Below are density of states near the Fermi level and Fermi velocity of 13 crystals that contain zirconium. The values come from LDA calculations run in FLEUR. Before this step, each structure was relaxed with PBE. The mass column is derived from the formula alone.

\begin{tabular}{lrrr}
\hline
crystal & DOS within 0.2 eV of the Fermi level (states/eV per atom) & mean Fermi velocity (×10⁵ m/s) & mean atomic mass (u) \\
\hline
ZrMnInAu (P4mm) & 0.9 & 2.876 & 114 \\
ZrRu (CsCl type) & 0.3 & 5.881 & 96 \\
ZrWC (P3m1) & 0.6 & 2.051 & 96 \\
ZrTaSiC (R3m) & 0.6 & 4.018 & 78 \\
ZrNi (Cmcm) & 0.7 & 3.060 & 75 \\
Zr2NCl (P-6m2) & 0.4 & 3.957 & 58 \\
ZrRuN2 (P-3m1) & 0.7 & 2.242 & 55 \\
ZrMoC2 (R-3m) & 0.3 & 4.900 & 53 \\
ZrSi2 (I4/mmm) & 0.8 & 4.498 & 49 \\
ZrVC2 (P4/mmm) & 0.5 & 3.907 & 42 \\
ZrTiC2 (P4/mmm) & 0.2 & 4.916 & 41 \\
ZrAlN2 (P-3m1) & 0.2 & 6.944 & 37 \\
ZrH2 (I4/mmm) & 0.2 & 4.325 & 31 \\
\hline
\end{tabular}

In most pairs of crystals, the one with the higher Fermi velocity has the lower density of states near the Fermi level. ZrSi2 and ZrVC2 break the pattern. Fermi velocity: 4.498 ×10⁵ m/s for ZrSi2, 3.907 ×10⁵ m/s for ZrVC2. Density of states near the Fermi level: 0.8 states/eV per atom for ZrSi2, 0.5 states/eV per atom for ZrVC2, so the density of states near the Fermi level of ZrSi2 is higher. Comparing ZrRu with ZrH2 gives a further exception. With 5.881 ×10⁵ m/s, the Fermi velocity of ZrRu is higher than the 4.325 ×10⁵ m/s of ZrH2, but the density of states near the Fermi level of ZrRu is higher: 0.3 states/eV per atom versus 0.2 states/eV per atom. Fermi velocity is highest for ZrAlN2, at 6.944 ×10⁵ m/s, and lowest for ZrWC, at 2.051 ×10⁵ m/s.